**Exercise: comparing surface energy and mean nearest-neighbour distance across films with (110) faces**

For this exercise, 12 films with (110) faces were calculated with PET-OMat-S in UPET, and the table gives their surface energy and mean nearest-neighbour distance.

```
crystal        crystal structure    film  surface energy (J/m²)  mean nearest-neighbour distance (Å)
Sc4GaN5(110)                C2/m   5.9 Å                   2.32                                2.006
HfTiN2(110)               P4/mmm   8.7 Å                   1.08                                2.126
CoGe(110)                   C2/m  10.7 Å                   1.45                                2.362
Fe(110)                      fcc   8.4 Å                   2.64                                2.432
Cr3Si(110)                 Fm-3m   8.0 Å                   2.24                                2.437
RuMoSi(110)         half-Heusler   8.1 Å                   2.29                                2.448
Al5Fe3(110)               P4/mmm  10.4 Å                   1.81                                2.462
CdS(110)             zinc blende  16.5 Å                   0.35                                2.534
AlWAs(110)                  I4mm   4.6 Å                   1.41                                2.556
AlCu(110)                 P4/mmm  11.8 Å                   1.21                                2.594
LaPtGe(110)               I4_1md   7.5 Å                   0.91                                2.675
Cs3K2Cl5(110)             P4/mmm  11.5 Å                   0.13                                3.375
```

Looking down the mean nearest-neighbour distance column, the largest value belongs to Cs3K2Cl5(110) (3.375 Å) and the smallest to Sc4GaN5(110) (2.006 Å). If we order the crystals by mean nearest-neighbour distance, the surface energy mostly falls along the list. Not every pair follows this. Although RuMoSi(110) has a larger mean nearest-neighbour distance than HfTiN2(110) (2.448 Å against 2.126 Å), its surface energy is higher (2.29 J/m² against 1.08 J/m²). An almost equal mean nearest-neighbour distance does not guarantee a similar surface energy. CdS(110) and AlWAs(110) have mean nearest-neighbour distances of 2.534 Å and 2.556 Å, yet surface energies of 0.35 J/m² and 1.41 J/m².